Calculated elastic constant C11, shear modulus and elastic constant C12 of crystals that contain magnesium

Calculations with LAK in VASP gave the elastic constant C11, shear modulus and elastic constant C12 of 6 crystals that contain magnesium, which the table reports.

| crystal | structure | C11 (GPa) | shear modulus (GPa) | C12 (GPa) |
|---|---|---|---|---|
| LiMg | CsCl type | 39.86 | 18.79 | 22 |
| Mg3Pd | Cu3Au type | 74.38 | 28.19 | 56 |
| Mg3Sb2 | P-3m1 | 78.61 | 15.12 | 37 |
| Mg3As2 | P-3m1 | 110.57 | 23.14 | 50 |
| MgO | rock salt | 316.47 | 138.53 | 99 |
| MgSnO3 | cubic perovskite | 321.20 | 78.28 | 101 |

The elastic constant C11 and the elastic constant C12 tend to rise together: where the elastic constant C11 is higher, the elastic constant C12 is mostly higher as well. The tendency does not hold for Mg3Sb2 compared with Mg3Pd. Although the elastic constant C11 of Mg3Sb2 is higher, at 78.61 GPa against 74.38 GPa, its elastic constant C12 of 37 GPa is lower than the 56 GPa of Mg3Pd. The elastic constant C11 is highest for MgSnO3, at 321.20 GPa, and lowest for LiMg, at 39.86 GPa.